### Values of mean nearest-neighbour distance and maximum zone-centre phonon frequency without LO shift in a set of crystals that contain zirconium

Below are PET-MAD-S 1.6 values of mean nearest-neighbour distance and maximum zone-centre phonon frequency without LO shift for 21 crystals that contain zirconium, all calculated with UPET 0.3.1.

| crystal | structure | mean nearest-neighbour distance (Å) | max. phonon at Γ, no LO shift (cm⁻¹) |
|---|---|---|---|
| Zr2NbRuN4 | Cmmm | 2.222 | 562.96 |
| ZrHfN2 | P4mm | 2.257 | 506.27 |
| ZrGe | rock salt | 2.732 | 246.17 |
| K2ZrWSe6 | P4/mmm | 2.731 | 243.90 |
| Zr3Mo3C2N4 | P3m1 | 2.238 | 623.88 |
| ZrW2C3 | P-3m1 | 2.211 | 628.25 |
| PbZrO3 | cubic perovskite | 2.251 | 550.68 |
| CsRbZrF6 | P3m1 | 2.234 | 559.92 |
| Zr3Ag3Hg2 | Pmm2 | 2.956 | 190.76 |
| Zr2SbAs3S12 | Pm | 2.240 | 460.61 |
| Zr2HfNbS8 | C222 | 2.488 | 417.57 |
| ZrO2 | fluorite | 2.201 | 576.18 |
| ZrSi4C5 | I-4 | 1.913 | 823.26 |
| ZrAl4Cu | Cmme | 2.580 | 361.73 |
| Zr3Nb3C2N4 | P4mm | 2.225 | 606.78 |
| ZrAlPd | Imma | 2.740 | 413.14 |
| ZrSiS | P4/nmm | 2.612 | 324.63 |
| ZrVSnC | Pmm2 | 2.213 | 676.90 |
| Zr3HfSi4 | Pmm2 | 2.711 | 356.58 |
| ZrHfGe2S8 | P422 | 2.336 | 405.46 |
| Zr2GeSnO8 | I-4 | 1.925 | 757.78 |

The largest mean nearest-neighbour distance in the table belongs to Zr3Ag3Hg2 (2.956 Å), the smallest mean nearest-neighbour distance to ZrSi4C5 (1.913 Å). Across the table, a larger mean nearest-neighbour distance generally occurs with a lower maximum zone-centre phonon frequency without LO shift. The trend does not hold for ZrAlPd and ZrSiS, among others: ZrAlPd has the larger mean nearest-neighbour distance of the two (2.740 Å against 2.612 Å) but a higher maximum zone-centre phonon frequency without LO shift (413.14 cm⁻¹ against 324.63 cm⁻¹). The same kind of exception is seen for Zr3Mo3C2N4 relative to Zr2NbRuN4. The mean nearest-neighbour distance of Zr3Mo3C2N4 is larger at 2.238 Å versus 2.222 Å, yet its maximum zone-centre phonon frequency without LO shift of 623.88 cm⁻¹ is higher than the 562.96 cm⁻¹ found for Zr2NbRuN4.